# Calculated maximum shift of a host atom and maximum gap near the Fermi level of point defects in crystals that contain selenium

This page gathers maximum shift of a host atom and maximum gap near the Fermi level for 10 point defects in crystals that contain selenium. None of these numbers are measured. They come from PBEsol calculations run in VASP 6.6.1.

```
crystal      crystal structure                                                             defect  max. shift of a host atom (Å)  max. gap near the Fermi level (eV)
ZrHf2Se3S3                   –  S-on-Se antisite (next to 1 Hf and 2 Zr), sheet, cell of 27 atoms                          0.025                                 0.6
MgZnSe2                    R3m                                Mg-on-Zn antisite, cell of 28 atoms                          0.098                                 1.8
Mg3Zn2CdSe6               P3m1                  Mg-on-Zn antisite (site 2 of 2), cell of 36 atoms                          0.104                                 1.3
CdPb2SeS2                P-3m1                                       Se vacancy, cell of 23 atoms                          0.116                                 0.4
Pb3SeS2                  P-3m1                Pb vacancy (next to 3 S and 3 Se), cell of 23 atoms                          0.133                                 0.2
MgPb2Te2Se                P3m1                        Pb vacancy (next to 6 Te), cell of 23 atoms                          0.209                                 0.7
Al4TeSeS2                    –                                Se vacancy, sheet, cell of 31 atoms                          0.330                                 1.2
Mg2SeS                      Cm                         Se vacancy (site 2 of 3), cell of 35 atoms                          0.374                                 1.9
Zn3Cd3Se5S                P3m1                         Se vacancy (site 4 of 5), cell of 35 atoms                          0.707                                 0.7
Cd2TeSe                    R3m                                       Te vacancy, cell of 27 atoms                          0.788                                 0.9
```

The largest maximum gap near the Fermi level in the table belongs to the Se vacancy in Mg2SeS (1.9 eV). The smallest maximum gap near the Fermi level belongs to the Pb vacancy in Pb3SeS2 (0.2 eV). Knowing the maximum gap near the Fermi level of one of these crystals tells you little about its maximum shift of a host atom. Averaged over the 3 crystals that contain lead, the maximum gap near the Fermi level is 0.4 eV, compared with 1.2 eV for the rest.